# Shear modulus, band gap and density across crystals that contain hafnium, computed values

The values in the table are computed ones: the shear modulus, band gap and density of 11 crystals that contain hafnium, from optB88-vdW runs in SIESTA 5.4.2.

| crystal | structure | shear modulus (GPa) | band gap (eV) | density (g/cm³) |
|---|---|---|---|---|
| HfSeS | P3m1 | 26.6 | 0.72 | 6.69 |
| HfGeN2 | P4/mmm | 84.7 | 0.00 | 9.49 |
| ZrHfN2 | P4/mmm | 149.3 | 0.00 | 10.30 |
| HfN | rock salt | 154.1 | 0.00 | 13.61 |
| HfSeS | P-3m1 | 24.6 | 0.45 | 6.62 |
| HfSO | P2_13 | 59.8 | 2.76 | 8.14 |
| HfTe2 | Pa-3 | 26.5 | 0.00 | 7.98 |
| ZrHfCl8 | P2 | 8.9 | 3.41 | 3.43 |
| HfO2 | P4_2/nmc | 41.0 | 4.58 | 10.32 |
| ZrHf2Se6 | P-31m | 24.9 | 0.47 | 6.61 |
| HfTe2 | CdI2 type | 21.4 | 0.00 | 7.67 |

- Most crystals with a higher shear modulus also show a higher density, but this holds as a tendency rather than a rule.
- The tendency does not hold for HfGeN2 and HfO2. The shear modulus of HfGeN2 is higher, 84.7 GPa compared with 41.0 GPa, but its density, 9.49 g/cm³, is lower than that of HfO2, 10.32 g/cm³.
- A further exception is ZrHf2Se6 compared with HfTe2 (CdI2 type): ZrHf2Se6 has the higher shear modulus (24.9 GPa against 21.4 GPa), yet its density is lower (6.61 g/cm³ against 7.67 g/cm³).
- The mean shear modulus is 129.4 GPa among the 3 crystals that contain nitrogen and 29.2 GPa among the rest.
- The shear modulus spans the range from 8.9 GPa for ZrHfCl8 to 154.1 GPa for HfN.